**Change in volume per atom and distance to the site's neighbours for a set of scandium-doped crystals**

The table below lists the change in volume per atom and distance to the site's neighbours of 9 scandium-doped crystals. All values were calculated with PET-OMat-S in UPET.

<table>
<tr><th>crystal</th><th>crystal structure</th><th>defect</th><th>change in volume (%)</th><th>mean distance to neighbours (Å)</th></tr>
<tr><td>Al5Ga3N8</td><td>Pm</td><td>Sc-doped, cell of 32 atoms</td><td>2.0</td><td>2.0761</td></tr>
<tr><td>HfSiO4</td><td>I4_1/amd</td><td>Sc-doped, cell of 36 atoms</td><td>0.5</td><td>2.2365</td></tr>
<tr><td>ZrNb2CN2</td><td>Immm</td><td>Sc-doped, cell of 30 atoms</td><td>-0.5</td><td>2.2588</td></tr>
<tr><td>Lu2O3</td><td>P-3m1</td><td>Sc-doped, −1.5% biaxial strain in the (0001) plane, cell of 30 atoms</td><td>-0.4</td><td>2.2934</td></tr>
<tr><td>YTaO4</td><td>C2/c</td><td>Sc-doped, cell of 24 atoms</td><td>-2.5</td><td>2.3033</td></tr>
<tr><td>Zr2Al4C5</td><td>R-3m</td><td>Sc-doped, cell of 33 atoms</td><td>-0.2</td><td>2.3878</td></tr>
<tr><td>GaP</td><td>zinc blende</td><td>Sc-doped, cell of 32 atoms</td><td>1.7</td><td>2.5318</td></tr>
<tr><td>GaCuSe2</td><td>I-42d</td><td>Sc-doped, cell of 32 atoms</td><td>3.6</td><td>2.6048</td></tr>
<tr><td>ZrCu5</td><td>F-43m</td><td>Sc-doped, cell of 24 atoms</td><td>0.0</td><td>2.8869</td></tr>
</table>

In this table there is no clear relation between the change in volume per atom and the distance to the site's neighbours. The change in volume per atom is largest for Sc-doped GaCuSe2 (3.6 %) and smallest for Sc-doped YTaO4 (-2.5 %).